## Calculated Fermi velocity and density of states near the Fermi level for crystals with the fcc structure

Let's look at 10 crystals with the fcc structure. We use Quantum ESPRESSO with r2SCAN to calculate their Fermi velocity and density of states near the Fermi level, and the table sums them up. The geometry comes from another method: we relax each crystal structure with PBE before computing anything else.

```
crystal  mean Fermi velocity (×10⁵ m/s)  DOS within 0.2 eV of the Fermi level (states/eV per atom)
Ag                                14.63                                                      0.262
Cu                                11.64                                                      0.284
Ru                                 6.92                                                      1.058
Co                                 5.52                                                      0.654
Nb                                 5.26                                                      1.347
Fe                                 4.96                                                      0.664
Ca                                 4.66                                                      1.126
Pt                                 4.22                                                      1.792
Ti                                 3.49                                                      1.516
Cr                                 3.20                                                      1.713
```

Of all these crystals, Ag shows the lowest density of states near the Fermi level at 0.262 states/eV per atom, while Pt reaches 1.792 states/eV per atom, the highest density of states near the Fermi level here. If we compare any two crystals, the one with the higher Fermi velocity most often has the lower density of states near the Fermi level. Take Ru and Co. The Fermi velocity of Ru is higher, 6.92 ×10⁵ m/s against 5.52 ×10⁵ m/s, but its density of states near the Fermi level, 1.058 states/eV per atom, is higher than that of Co, 0.654 states/eV per atom.